### Calculated net spin moment per atom and formation energy for crystals that contain arsenic

For 12 crystals that contain arsenic, the net spin moment per atom and formation energy were calculated with PBE. The calculations were done in VASP. The table shows the results.

\begin{tabular}{lrrr}
\hline
crystal & structure & net moment per atom (μB) & formation energy (eV/atom) \\
\hline
TiCo2As12 & C2/c & 0.000 & -0.219 \\
Sc2CrAsP & Pnma & 0.000 & -0.902 \\
FeNiAs6 & C2/m & 0.000 & -0.240 \\
V2AsP7 & Cc & 0.120 & -0.314 \\
Y2Co3Cu9As7 & P-6 & 0.003 & -0.226 \\
SrNi4As6 & C2/c & 0.000 & -0.379 \\
ZrNi4As2 & P4\_2/mnm & 0.000 & -0.551 \\
Hf9Mn4As & P6\_3/mmc & 0.193 & -0.227 \\
Co2Ag2As & Cccm & 0.000 & 0.213 \\
Mn2BiAsO6 & R3 & 0.800 & -1.392 \\
Fe6As2P & Imm2 & 1.046 & -0.235 \\
RbKMn4As4 & Cmmm & 0.000 & -0.350 \\
\hline
\end{tabular}

The table spans values of the formation energy from −1.392 eV/atom to 0.213 eV/atom. The top value is found for Co2Ag2As. The bottom value is found for Mn2BiAsO6. In this table, the net spin moment per atom and the formation energy are not clearly related. I split the table into two groups. The 3 crystals that contain cobalt have a mean formation energy of −0.077 eV/atom. For the rest, the mean is −0.510 eV/atom.